Table of lattice parameter a, density and formation energy: crystals of space group P-62m that contain germanium

Below are lattice parameter a, density and formation energy of 14 crystals of space group P-62m that contain germanium, all computed with PET-OMat-S in UPET.

\begin{tabular}{lrrr}
\hline
crystal & a (Å) & density (g/cm³) & formation energy (eV/atom) \\
\hline
CoMoGe & 6.07 & 9.305 & -0.11 \\
FeMoGe & 6.13 & 9.079 & -0.05 \\
CoWGe & 6.06 & 12.915 & 0.05 \\
La2Zn6Ge3 & 7.74 & 6.799 & -0.45 \\
PdPtGe & 6.61 & 13.136 & -0.49 \\
ScRuGe & 6.99 & 7.383 & -0.76 \\
Cu2Ge & 7.16 & 8.187 & 0.06 \\
TiPdGe & 6.64 & 7.921 & -0.67 \\
Ti3Nb3SiGe2 & 6.92 & 6.700 & -0.63 \\
Mo6Si2Ge & 7.01 & 8.670 & -0.14 \\
Zr6NiGe2 & 7.51 & 7.021 & -0.59 \\
PdWGe & 6.41 & 12.990 & 0.14 \\
Pt6Si2Ge & 6.59 & 15.709 & -0.52 \\
Zr6GeBi2 & 7.75 & 8.366 & -0.48 \\
\hline
\end{tabular}

By and large, the crystals with the higher density are those with the smaller lattice parameter a. Zr6GeBi2 and Ti3Nb3SiGe2 break the pattern. The density of Zr6GeBi2 is higher (8.366 g/cm³ against 6.700 g/cm³), but its lattice parameter a is larger (7.75 Å against 6.92 Å). Lattice parameter a ranges from 6.06 Å for CoWGe to 7.75 Å for Zr6GeBi2.